## Calculated volume per atom and formation energy for crystals that contain oxygen

For this table we calculated the volume per atom and formation energy of 9 crystals that contain oxygen, using SevenNet-l3i5 as implemented in SevenNet.

```
crystal    structure  volume per atom (Å³)  formation energy (eV/atom)
BaHfO2F2         R3m                 14.93                       -3.45
LaSc2BO6         R32                 12.14                       -2.99
BaHfAl2O6        R32                 11.07                       -2.85
BaZr2SnO6     P4/mmm                 15.10                       -2.74
Zr4S5O3           Pm                 19.51                       -2.02
Cd2SiO4       spinel                 12.24                       -1.70
GaInO3            Cm                 12.48                       -1.62
GeO2          P6_422                 16.78                       -1.56
BeCu4O6         R-3m                 11.67                       -0.75
```

If you compare formation energy with volume per atom row by row, no consistent trend shows up.